PBE+D3 calculations in SIESTA 5.4.2 give the minimum direct gap and density shown below for 6 crystals of three elements. The mean atomic mass is taken from the formula rather than computed.

| crystal | structure | mean atomic mass (u) | minimum direct gap (eV) | density (g/cm³) |
|---|---|---|---|---|
| H4BrN | P-43m | 16 | 4.41 | 2.6 |
| NaMgF3 | Pnma | 21 | 6.65 | 2.9 |
| ZnSnO3 | Pnma | 46 | 0.89 | 6.7 |
| Na6CdBr8 | Fm-3m | 59 | 3.45 | 3.5 |
| CsCdCl3 | cubic perovskite | 70 | 2.06 | 3.9 |
| MgHgBr4 | P-4m2 | 91 | 2.21 | 4.6 |

A higher density mostly goes with a smaller minimum direct gap. An exception: NaMgF3 has the higher density (2.9 g/cm³ against 2.6 g/cm³ for H4BrN) but a larger minimum direct gap (6.65 eV against 4.41 eV). The minimum direct gap spans from 0.89 eV for ZnSnO3 to 6.65 eV for NaMgF3.